# Computed birefringence and entropy at 298 K of crystals that contain copper

Here are birefringence and entropy at 298 K for 7 crystals that contain copper. The calculations used PBEsol and were carried out in Quantum ESPRESSO 7.5.

<table>
<tr><th>crystal</th><th>structure</th><th>birefringence, extraordinary less ordinary index</th><th>entropy at 298 K (J/(K·mol of atoms))</th></tr>
<tr><td>AlCuO2</td><td>R-3m</td><td>-0.375</td><td>16</td></tr>
<tr><td>AlCuO2</td><td>P6_3/mmc</td><td>-0.372</td><td>17</td></tr>
<tr><td>CuScO2</td><td>P6_3/mmc</td><td>-0.174</td><td>22</td></tr>
<tr><td>YCuO2</td><td>P6_3/mmc</td><td>-0.141</td><td>25</td></tr>
<tr><td>CuI</td><td>zinc blende</td><td>0.000</td><td>44</td></tr>
<tr><td>NbCu3Te4</td><td>P-43m</td><td>0.000</td><td>39</td></tr>
<tr><td>NbCu3S4</td><td>P-43m</td><td>0.000</td><td>29</td></tr>
</table>

The birefringences mostly follow the entropies at 298 K. A crystal with a higher entropy at 298 K usually has a higher birefringence.